## Results for crystals that contain nickel: Fermi velocity and density of states near the Fermi level

The table below lists the Fermi velocity and density of states near the Fermi level of 12 crystals that contain nickel, which I calculated with PBEsol in Elk 10.4.9. For the structures I relied on a prior relaxation with r2SCAN, a separate method from the one behind these numbers. The mean atomic mass is taken from the formula, so it is not a calculated result like the rest of the table.

\begin{tabular}{lrrr}
\hline
crystal & mean atomic mass (u) & mean Fermi velocity (×10⁵ m/s) & DOS within 0.2 eV of the Fermi level (states/eV per atom) \\
\hline
Al2NiPt (Heusler) & 76.93 & 8.0 & 0.388 \\
In2Ni (antifluorite) & 96.11 & 9.6 & 0.448 \\
AlNi (CsCl type) & 42.84 & 7.3 & 0.418 \\
Al2NiAg (Heusler) & 55.13 & 10.5 & 0.236 \\
NiRu (P4/nmm) & 79.88 & 3.5 & 1.308 \\
Ni2CuSn (Heusler) & 74.91 & 6.1 & 0.547 \\
Al2NiRh (Heusler) & 53.89 & 4.9 & 0.612 \\
Al2NiCu (Heusler) & 44.05 & 10.2 & 0.229 \\
Ni2CuSn (F-43m) & 74.91 & 6.1 & 0.557 \\
AlNi (R-3m) & 42.84 & 6.2 & 0.404 \\
NiSi (Pmmn) & 43.39 & 5.8 & 0.278 \\
Ni3Sn (Fm-3m) & 73.70 & 4.6 & 0.705 \\
\hline
\end{tabular}

If I compare two crystals from the table, the one with the higher Fermi velocity more often than not has the lower density of states near the Fermi level. Compare In2Ni and NiSi. The Fermi velocity is 9.6 ×10⁵ m/s for In2Ni and 5.8 ×10⁵ m/s for NiSi, the density of states near the Fermi level 0.448 states/eV per atom and 0.278 states/eV per atom. Here the crystal with the higher Fermi velocity has the higher density of states near the Fermi level, contrary to the trend. Of the crystals in the table, Al2NiAg has the highest Fermi velocity (10.5 ×10⁵ m/s) and NiRu the lowest (3.5 ×10⁵ m/s).